### Calculated volume per atom, maximum zone-centre phonon frequency without LO shift and density across crystals of space group R3m that contain tin

For 7 crystals of space group R3m that contain tin, we calculate the volume per atom, maximum zone-centre phonon frequency without LO shift and density with PET-OMat-S, running the calculations in UPET, and collect the results in the table below. Unlike the other columns, the mean atomic mass needs no calculation beyond the formula itself.

| crystal | volume per atom (Å³) | max. phonon at Γ, no LO shift (cm⁻¹) | mean atomic mass (u) | density (g/cm³) |
|---|---|---|---|---|
| Cu4AgPdSn2 | 15.798 | 170 | 88.2 | 9.274 |
| SnPb4TeSe4 | 30.636 | 150 | 139.1 | 7.540 |
| NbSn2B | 19.424 | 436 | 85.3 | 7.291 |
| SnPbSeS | 27.498 | 179 | 109.2 | 6.596 |
| Sc2Ni2SnS | 17.585 | 263 | 59.7 | 5.635 |
| Mg2ZnNiSn2 | 20.613 | 241 | 68.4 | 5.506 |
| BaSnS3 | 26.326 | 249 | 70.4 | 4.443 |

No crystal here has a maximum zone-centre phonon frequency without LO shift above that of NbSn2B, 436 cm⁻¹, and none falls below that of SnPb4TeSe4, 150 cm⁻¹. Sort the crystals by maximum zone-centre phonon frequency without LO shift, and their mean atomic masses mostly run the other way. Compare NbSn2B with Mg2ZnNiSn2. The maximum zone-centre phonon frequency without LO shift is higher for NbSn2B, 436 cm⁻¹ against 241 cm⁻¹, and still the mean atomic mass of NbSn2B is higher: 85.3 u against 68.4 u.